The following 14 crystals that contain silicon were calculated with PBEsol in GPAW, and the table reports their density and minimum direct gap.

\begin{tabular}{lrrr}
\hline
crystal & structure & density (g/cm³) & minimum direct gap (eV) \\
\hline
TiSi2SnO8 & P-4m2 & 2.2 & 3.63 \\
Si7C & I-42m & 2.5 & 0.26 \\
MgSiO3 & Cm & 3.3 & 1.68 \\
SiC3 & P-4m2 & 3.3 & 1.61 \\
Sc2Si2O7 & C2/m & 3.4 & 4.57 \\
Si5Ge2C3 & C2 & 3.8 & 0.48 \\
Mg2SiSnAs4 & I-4 & 4.0 & 1.03 \\
Si3Ge2Sn & P3m1 & 4.2 & 0.18 \\
Cs2SiSe4 & C2/m & 4.2 & 1.90 \\
Si3GeO8 & Pmmm & 4.7 & 3.73 \\
HfSiN2O & Cm & 5.9 & 3.07 \\
Tl2SiSe3 & P-1 & 6.6 & 1.52 \\
SiPbC2 & R3m & 7.7 & 0.85 \\
Ti2Pt2SiGe & R3m & 9.6 & 1.20 \\
\hline
\end{tabular}

Among the crystals listed, Sc2Si2O7 has the largest minimum direct gap, at 4.57 eV, while Si3Ge2Sn has the smallest, at 0.18 eV. In this set of crystals, the density shows no clear dependence on the minimum direct gap.